Crystals that contain indium: volume per atom and formation energy

Let us work through a set of 19 crystals that contain indium. Their volume per atom and formation energy were calculated with UPET 0.3.1 at the PET-OMAD-S level and are listed below. The mean atomic mass listed here follows from the formula and does not depend on the calculations.

```
crystal         structure  volume per atom (Å³)  formation energy (eV/atom)  mean atomic mass (u)
Lu3InPt3Sn2          Amm2                20.361                      -1.043                162.49
InAg3Au3Sn           P3m1                18.055                      -0.084                143.51
LiIn2AgTe4            I-4                32.685                      -0.396                106.86
Ga2In2Te3Se          Fmm2                27.610                      -0.311                103.86
InGe2Sb3Te4Se4         Cm                27.977                      -0.119                103.69
Ga2In2TeSe3          Fmm2                25.713                      -0.409                 91.70
AlIn2Sb2N           I-4m2                25.236                       0.138                 85.69
GaInAs2                C2                25.361                      -0.243                 83.60
AlIn3As3P            P3m1                26.136                      -0.239                 78.40
AlGaInAs3              Cm                24.494                      -0.305                 72.72
InSi                I-4m2                20.749                       0.356                 71.45
AlGaIn2P4            Amm2                22.719                      -0.328                 56.28
AlGaIn6N8              Pm                14.359                      -0.208                 56.11
Ti3InC              Pm-3m                14.808                      -0.630                 54.09
Sc2AlIn3N6           C2/m                11.389                      -0.759                 45.45
Al3Ga3InP7             Cm                20.945                      -0.436                 44.41
Y2Sc3InN6              Cm                12.459                      -1.595                 42.63
Sc2AlInN4          P4/mmm                10.956                      -1.226                 35.97
Sc2Al2GaInN6           C2                10.213                      -1.055                 34.37
```

In most rows, the mean atomic mass is higher when the volume per atom is larger. This is a tendency rather than a strict rule. A departure from this is found for AlIn3As3P and Lu3InPt3Sn2. Although the volume per atom of AlIn3As3P is larger (26.136 Å³ versus 20.361 Å³), its mean atomic mass is lower (78.40 u versus 162.49 u). Of all the crystals listed, LiIn2AgTe4 has the largest volume per atom, 32.685 Å³, while Sc2Al2GaInN6 has the smallest, 10.213 Å³.

Whether every crystal here can actually be made is not something these calculations show. Some of them are known only on paper.